Computed work function and surface energy for films that contain nickel

The following table gives calculated values for 14 films that contain nickel. The work function and surface energy were computed with r2SCAN, and all runs were performed with the unnamed plane-wave code.

```
crystal          crystal structure    film  work function (eV)  surface energy (J/m²)
AlNiCu2(110)                 F-43m   6.0 Å                4.90                  1.765
NiSi(110)                    P2_13   9.5 Å                4.82                  1.048
NiCuAgSn(110)                F-43m   8.9 Å                4.43                  0.864
NiPtSiGe(010)               P2_1/m   7.2 Å                4.81                  1.570
TlNi2S2(101)                I4/mmm   3.6 Å                4.63                  0.389
VNi2(100)                     Immm   3.7 Å                4.49                  2.839
LuNi2Ge2(100)               I4/mmm   6.0 Å                4.43                  1.712
Mg4NiO5(100)                  C2/m  12.8 Å                4.21                  3.433
NiPdSiGe(010)               Pmc2_1   5.9 Å                4.24                  1.677
LaNiSi(100)                 I4_1md   6.3 Å                3.44                  1.419
NiAsP(010)                  Pca2_1  11.1 Å                4.84                  0.873
LuNi2B2C(100)               I4/mmm   6.9 Å                4.28                  2.519
NiCu(110)                   P4/mmm  12.2 Å                4.90                  2.198
NiPd2IrGe2(010)             P2_1/m   3.8 Å                4.87                  1.608
```

The surface energy ranges from 0.389 J/m² for TlNi2S2(101) to 3.433 J/m² for Mg4NiO5(100). A comparison of work function and surface energy across the table reveals no clear trend. Mg4NiO5(100) and NiPdSiGe(010) have nearly the same work function (4.21 eV and 4.24 eV) but clearly different values of surface energy (3.433 J/m² and 1.677 J/m²).